### Calculated minimum direct gap and mean nearest-neighbour distance of crystals of two elements

Using PBE as implemented in VASP, the minimum direct gap and mean nearest-neighbour distance of 7 crystals of two elements were calculated. The results are shown below. Do not count the mean atomic mass among the results. You can work it out from the formula.

| crystal | mean atomic mass (u) | minimum direct gap (eV) | mean nearest-neighbour distance (Å) |
|---|---|---|---|
| BeO (zinc blende) | 13 | 7.4 | 1.66 |
| MgO (P4_2/mnm) | 20 | 3.4 | 1.97 |
| Si5C2 (Imma) | 23 | 0.7 | 1.88 |
| Si5Ge (Pmma) | 36 | 0.7 | 2.37 |
| Ta2O5 (I4/mmm) | 63 | 1.7 | 1.92 |
| Sn3As4 (P-43m) | 94 | 0.5 | 2.69 |
| LuN (P4/nmm) | 94 | 0.6 | 2.24 |

Now compare minimum direct gap and mean nearest-neighbour distance. Crystals with a larger minimum direct gap mostly have a smaller mean nearest-neighbour distance. This is a tendency, not a strict rule. Here is a case that breaks the rule. MgO has a minimum direct gap of 3.4 eV, Si5C2 one of 0.7 eV. So the minimum direct gap is larger for MgO. Its mean nearest-neighbour distance is 1.97 Å, though, and that is larger than 1.88 Å for Si5C2. Which crystal has the largest mean nearest-neighbour distance? It is Sn3As4, at 2.69 Å. The smallest belongs to BeO, at 1.66 Å.